## Calculated band gaps of crystals of space group C2

This report covers 9 crystals of space group C2. Their band gaps were obtained from r2SCAN calculations carried out in VASP 6.6.1 and are given in the following table. The geometries were not relaxed in the present calculations. They had been relaxed earlier with PBE. The column for mean atomic mass requires no calculation, since it is determined by the formula.

| crystal | mean atomic mass (u) | band gap (eV) |
|---|---|---|
| Cu3Au7 | 157 | 0.00 |
| Ag6TeSBr2 | 97 | 0.81 |
| Al2Ga3In3P8 | 53 | 1.81 |
| LuInSi2O7 | 42 | 3.97 |
| HfSi2O6 | 37 | 5.59 |
| V2ZnCdO7 | 36 | 2.76 |
| Li4NbSbO6 | 28 | 2.57 |
| ZrSi2O6 | 27 | 5.69 |
| TiSi2O6 | 22 | 4.56 |

A larger band gap is, for the most part, accompanied by a lower mean atomic mass. This does not hold for LuInSi2O7 and Li4NbSbO6. The band gap is 3.97 eV for LuInSi2O7 and 2.57 eV for Li4NbSbO6, while the mean atomic mass is 42 u and 28 u, so the mean atomic mass of LuInSi2O7 is higher. Among all entries, the band gap is largest for ZrSi2O6, with 5.69 eV, and smallest for Cu3Au7, with 0.00 eV. The series TiSi2O6 4.56 eV, ZrSi2O6 5.69 eV, HfSi2O6 5.59 eV differs only in one element, taken from successive rows of the same group. Its band gap, however, does not vary monotonically.